### Table of formation energy, minimum direct gap and shear modulus for crystals that contain germanium

We calculated the formation energy, minimum direct gap and shear modulus of 20 crystals that contain germanium. The method was PBE, and the program was VASP 6.6.1.

```
crystal        structure  formation energy (eV/atom)  minimum direct gap (eV)  shear modulus (GPa)
GeSiC2             I-42d                       0.050                      1.5               166.17
Si2GeSnO8             Pm                      −2.019                      2.0               134.56
SiGe2SnO8           Cmm2                      −1.804                      1.4               122.08
SiGeSn2O8           Cmmm                      −1.788                      1.1               110.09
SiGeSn2O8           Immm                      −1.785                      1.1               108.02
HfGeO4            P2_1/c                      −2.513                      2.4               106.93
HfGeO4              Pmmm                      −2.487                      1.0               101.96
Hf4SiGeSn2O16       Pmmm                      −2.644                      1.9                99.46
GeSn3O8             Cmmm                      −1.609                      0.6                90.68
HfGeO4            I4_1/a                      −2.602                      4.1                88.54
Mg3GeO4             Cmmm                      −2.128                      2.3                78.07
ZrGeO4            P4/nbm                      −2.510                      3.5                73.76
ZrHfGeO6            P3m1                      −2.582                      2.3                73.17
Ca2GeO4             Pbam                      −2.454                      2.8                70.10
Si3Ge              P-4m2                       0.016                      0.7                59.63
Si4GeSn             Imm2                       0.101                      0.3                49.53
Si5GeSn2              Pm                       0.099                      0.4                46.26
MgGeSeS              R3m                      −0.727                      1.2                29.81
GeS2O6            P2_1/c                      −1.219                      3.0                29.50
Si2GeSnO8             C2                      −2.122                      3.3                22.78
```

For these crystals, the shear modulus and the formation energy do not seem to be related. The shear modulus ranges from 22.78 GPa for Si2GeSnO8 (C2) to 166.17 GPa for GeSiC2.